Below, 6 point defects in crystals that contain oxygen are compared by their gap between filled and empty levels and maximum atomic spin moment, each calculated with AM05 as implemented in VASP 6.6.1. The crystal structures had been relaxed beforehand with PBE.

```json
[
  {"crystal": "Zn3CdO4", "crystal structure": "Pm", "defect": "Ag-doped, −1.5% biaxial strain in the (001) plane, cell of 32 atoms", "gap between filled and empty levels (eV)": 0.000, "max. spin moment of an atom (μB)": 0.29},
  {"crystal": "Mg2GeSnO6", "crystal structure": "R3", "defect": "Al-doped, cell of 40 atoms", "gap between filled and empty levels (eV)": 0.000, "max. spin moment of an atom (μB)": 0.11},
  {"crystal": "Hf3TiO8", "crystal structure": "P-43m", "defect": "Ta-doped, cell of 48 atoms", "gap between filled and empty levels (eV)": 0.000, "max. spin moment of an atom (μB)": 0.30},
  {"crystal": "GaIn3O6", "crystal structure": "R3", "defect": "In vacancy (site 2 of 3), cell of 39 atoms", "gap between filled and empty levels (eV)": 0.050, "max. spin moment of an atom (μB)": 0.42},
  {"crystal": "TiO2", "crystal structure": "P4_2/mnm", "defect": "Ag-doped, cell of 48 atoms", "gap between filled and empty levels (eV)": 0.059, "max. spin moment of an atom (μB)": 0.30},
  {"crystal": "ScBO3", "crystal structure": "R-3c", "defect": "8.33% N", "gap between filled and empty levels (eV)": 0.699, "max. spin moment of an atom (μB)": 0.53}
]
```

There is a general trend for the gap between filled and empty levels to be larger where the maximum atomic spin moment is larger. The In vacancy in GaIn3O6 does not fit this tendency: its maximum atomic spin moment is larger than that of Ag-doped TiO2 (0.42 μB against 0.30 μB), yet its gap between filled and empty levels is smaller (0.050 eV against 0.059 eV).